**Selected crystals of space group Pm-3m that contain selenium: calculated shear modulus, elastic constant C44 and transverse speed of sound**

The table lists the shear modulus, elastic constant C44 and transverse speed of sound of 10 crystals of space group Pm-3m that contain selenium, calculated with PET-OMat-S in UPET 0.3.1.

<table>
<tr><th>crystal</th><th>shear modulus (GPa)</th><th>C44 (GPa)</th><th>transverse speed of sound (km/s)</th></tr>
<tr><td>Se</td><td>4</td><td>3.6</td><td>0.85</td></tr>
<tr><td>K3SeF</td><td>14</td><td>11.2</td><td>2.35</td></tr>
<tr><td>Na8SeS3</td><td>14</td><td>13.8</td><td>2.64</td></tr>
<tr><td>ZnIn3Se3S</td><td>22</td><td>21.7</td><td>1.91</td></tr>
<tr><td>Sn3PbSe4</td><td>22</td><td>11.7</td><td>1.86</td></tr>
<tr><td>La4Se3S</td><td>26</td><td>10.4</td><td>2.03</td></tr>
<tr><td>Zn4TeSe3</td><td>28</td><td>24.8</td><td>2.12</td></tr>
<tr><td>Ge4SeS3</td><td>33</td><td>19.5</td><td>2.68</td></tr>
<tr><td>Mg3ZnSe4</td><td>39</td><td>39.1</td><td>2.92</td></tr>
<tr><td>Ca3SeC</td><td>42</td><td>35.0</td><td>3.82</td></tr>
</table>

Ca3SeC has the highest transverse speed of sound in the table, 3.82 km/s. The lowest is that of Se, 0.85 km/s. A higher shear modulus mostly goes with a higher transverse speed of sound in these crystals. The trend does not hold for La4Se3S relative to Na8SeS3: shear modulus 26 GPa against 14 GPa, transverse speed of sound 2.03 km/s against 2.64 km/s. The crystal with the higher shear modulus thus has the lower transverse speed of sound.